## Calculated density, volume per atom and minimum direct gap of crystals that contain chromium

We computed the density, volume per atom and minimum direct gap of 7 crystals that contain chromium at the PBE level in Quantum ESPRESSO 7.5, and the table gathers the values.

```json
[
  {"crystal": "CrBi2O6", "structure": "I-42m", "density (g/cm³)": 6.8, "volume per atom (Å³)": 15.308, "minimum direct gap (eV)": 2.50},
  {"crystal": "CrAg6SiO8", "structure": "R3", "density (g/cm³)": 5.8, "volume per atom (Å³)": 15.209, "minimum direct gap (eV)": 1.07},
  {"crystal": "CrSi2", "structure": "P6_222", "density (g/cm³)": 5.0, "volume per atom (Å³)": 11.880, "minimum direct gap (eV)": 0.52},
  {"crystal": "La2CrO6", "structure": "I-42m", "density (g/cm³)": 4.9, "volume per atom (Å³)": 16.076, "minimum direct gap (eV)": 2.54},
  {"crystal": "K3Cr2AgO8", "structure": "P-3m1", "density (g/cm³)": 3.2, "volume per atom (Å³)": 16.729, "minimum direct gap (eV)": 2.35},
  {"crystal": "K3Cr2CuO8", "structure": "P-3m1", "density (g/cm³)": 3.2, "volume per atom (Å³)": 15.237, "minimum direct gap (eV)": 1.17},
  {"crystal": "K3LiCr2O8", "structure": "P-3m1", "density (g/cm³)": 2.7, "volume per atom (Å³)": 15.503, "minimum direct gap (eV)": 2.88}
]
```

The volume per atom is largest for K3Cr2AgO8 (16.729 Å³) and smallest for CrSi2 (11.880 Å³). The minimum direct gap and the volume per atom largely go together in this set: a larger minimum direct gap usually comes with a larger volume per atom. The trend does not hold for K3LiCr2O8 and K3Cr2AgO8. Although the minimum direct gap of K3LiCr2O8 is larger (2.88 eV versus 2.35 eV), its volume per atom (15.503 Å³) is smaller than that of K3Cr2AgO8 (16.729 Å³).